**Computed effective hole mass and minimum direct gap of crystals that contain sulfur**

This table lists the effective hole mass and minimum direct gap of 19 crystals that contain sulfur, as calculated with r2SCAN+D3(BJ) in GPAW.

| crystal | structure | hole mass (mₑ) | minimum direct gap (eV) |
|---|---|---|---|
| HfPt3Se5S3 | Pm | 2.199 | 0.863 |
| AsS | P2_1/c | 1.165 | 2.010 |
| As2S3 | P2_1/c | 1.131 | 2.351 |
| CdSnS2 | R3m | 0.945 | 1.010 |
| WMoSe3S | Cm | 0.882 | 1.480 |
| W2Mo2Se7S | Pm | 0.865 | 1.375 |
| PtSn2S6 | C2/m | 0.839 | 1.737 |
| HfS2 | P6_3mc | 0.810 | 2.227 |
| MoSeS | P6_3mc | 0.800 | 1.617 |
| Zr2Hf3S10 | C2/m | 0.780 | 1.343 |
| W4Se3S5 | Pm | 0.717 | 1.510 |
| W4SeS7 | Cm | 0.668 | 1.673 |
| SiSn3Se4S4 | P-3m1 | 0.531 | 1.044 |
| PtSnSe2S2 | P2/m | 0.526 | 1.391 |
| BeS | zinc blende | 0.464 | 6.207 |
| HfSeS | P2_1/m | 0.314 | 1.229 |
| HfSnSe3S | P3m1 | 0.296 | 1.629 |
| Hf2Se3S | P3m1 | 0.281 | 1.584 |
| In8Te3Se3S2 | Pm | 0.228 | 0.702 |

Effective hole mass ranges from 0.228 mₑ for In8Te3Se3S2 to 2.199 mₑ for HfPt3Se5S3. Minimum direct gap shows no clear dependence on effective hole mass here. Some of these crystals exist only on paper, and calculations like these cannot show whether all of them can be made.